For this exercise we took 7 point defects in crystals that contain tantalum and calculated their density of states near the Fermi level, distance to the site's neighbours and change in volume per atom with r2SCAN, using VASP 6.6.1. The results are in the table.

```
crystal      crystal structure                      defect  DOS within 0.4 eV of the Fermi level (states/eV per atom)  mean distance to neighbours (Å)  change in volume (%)
TiTaRe2                Heusler   W-doped, cell of 32 atoms                                                        0.4                            2.712                 0.002
TaWSi4                    C2/m                    16.7% Nb                                                        0.2                            2.659                 0.711
TaCo2Rh                 P4/mmm                    12.5% Ni                                                        0.8                            2.581                −0.870
TaNbC2                   P-3m1                       25% O                                                        0.5                            2.176                −0.703
TiTa2MoC2                 P3m1  Mn-doped, cell of 24 atoms                                                        0.4                            2.115                −0.788
TaSi4C5                   P3m1  Ga-doped, cell of 40 atoms                                                        0.1                            2.031                −0.934
Ti3Ta3Al2C4               P3m1                     11.1% V                                                        0.4                            2.007                −0.859
```

Looking down the change in volume per atom column, we found the largest value for TaWSi4 with 16.7% Nb (0.711 %) and the smallest for Ga-doped TaSi4C5 (−0.934 %). The distance to the site's neighbours and the change in volume per atom tended to move together. Crystals whose distance to the site's neighbours was larger mostly had a change in volume per atom that was larger. The trend breaks for TaCo2Rh with 12.5% Ni and Mn-doped TiTa2MoC2. Although the distance to the site's neighbours of TaCo2Rh with 12.5% Ni is larger (2.581 Å, compared with 2.115 Å for Mn-doped TiTa2MoC2), the change in volume per atom of TaCo2Rh with 12.5% Ni is smaller (−0.870 %, compared with −0.788 %).